We start with 9 crystals of space group P6/mmm. Their volume per atom, heat capacity at 300 K, linear thermal expansion coefficient at 300 K and density of states near the Fermi level were calculated with PBEsol in VASP, and the table shows the results.

```
crystal  volume per atom (Å³)  isobaric heat capacity at 300 K (J/(K·mol of atoms))  linear thermal expansion at 300 K (×10⁻⁶/K)  DOS within 0.2 eV of the Fermi level (states/eV per atom)
TiB2                      8.4                                                 14.55                                          4.6                                                       0.12
MgB2                      9.5                                                 16.41                                          8.2                                                       0.23
HfB2                      9.7                                                 16.10                                          4.7                                                       0.10
ZrB2                     10.1                                                 16.07                                          4.7                                                       0.10
YCo3B2                   10.5                                                 21.09                                          7.6                                                       0.56
NiSn                     16.8                                                 24.70                                         11.8                                                       0.62
InAg                     22.2                                                 25.37                                         16.6                                                       0.36
CaHg2                    24.6                                                 26.25                                         29.9                                                       0.49
SrGa2                    25.0                                                 24.88                                         15.4                                                       0.45
```

The heat capacity at 300 K ranges from 14.55 J/(K·mol of atoms) for TiB2 up to 26.25 J/(K·mol of atoms) for CaHg2. As a rule, though not without exceptions, the crystals whose linear thermal expansion coefficient at 300 K is larger also have a higher heat capacity at 300 K. Look at MgB2 and YCo3B2 to see that the rule is not strict: MgB2 has a larger linear thermal expansion coefficient at 300 K (8.2 ×10⁻⁶/K against 7.6 ×10⁻⁶/K), but a lower heat capacity at 300 K (16.41 J/(K·mol of atoms) against 21.09 J/(K·mol of atoms)). The series TiB2 14.55 J/(K·mol of atoms), ZrB2 16.07 J/(K·mol of atoms), HfB2 16.10 J/(K·mol of atoms) shows a group trend: as the element that changes moves down its group, the heat capacity at 300 K grows step by step.